The table covers 12 films with (001) faces. Its columns give the band gap and ionisation energy, as calculated with r2SCAN in VASP. Before the calculations, all structures were relaxed with PBE.

| crystal | crystal structure | film | band gap (eV) | ionisation energy (eV) |
|---|---|---|---|---|
| RbBH4(001) | F-43m | 17.4 Å | 6.4 | 6.856 |
| ZnO(001) | rock salt | 13.0 Å | 1.2 | 5.384 |
| VO2(001) | P4_2/mnm | 4.3 Å | 0.2 | 5.364 |
| MgH2(001) | rutile | 12.0 Å | 4.0 | 5.722 |
| GeO2(001) | Pa-3 | 7.1 Å | 2.0 | 8.365 |
| ScAlO3(001) | Pnma | 7.5 Å | 4.2 | 6.774 |
| ZnAs(001) | Pbca | 7.6 Å | 1.1 | 4.968 |
| Ge(001) | P4_32_12 | 9.0 Å, H-capped | 1.6 | 5.316 |
| TiO2(001) | – | 7 Å, O at the surface | 1.9 | 6.513 |
| TiWO4(001) | P2_1/c | 9.9 Å | 0.4 | 5.074 |
| Al4GeO8(001) | C2/m | 7.6 Å | 2.2 | 6.923 |
| Sc2InN3(001) | – | 14 Å, In at the surface | 0.6 | 4.048 |

The table shows a tendency. The higher the ionisation energy, the larger the band gap, in most cases. The tendency does not hold for VO2(001) and ZnAs(001). The ionisation energy of VO2(001) is higher: 5.364 eV against 4.968 eV. But its band gap is smaller: 0.2 eV against 1.1 eV. An additional exception involves GeO2(001) and ScAlO3(001). GeO2(001) has a higher ionisation energy, with 8.365 eV against 6.774 eV for ScAlO3(001). Its band gap of 2.0 eV is nevertheless smaller than the 4.2 eV of ScAlO3(001). The table holds 3 crystals that contain germanium. The mean ionisation energy is 6.868 eV for these and 5.634 eV for the rest.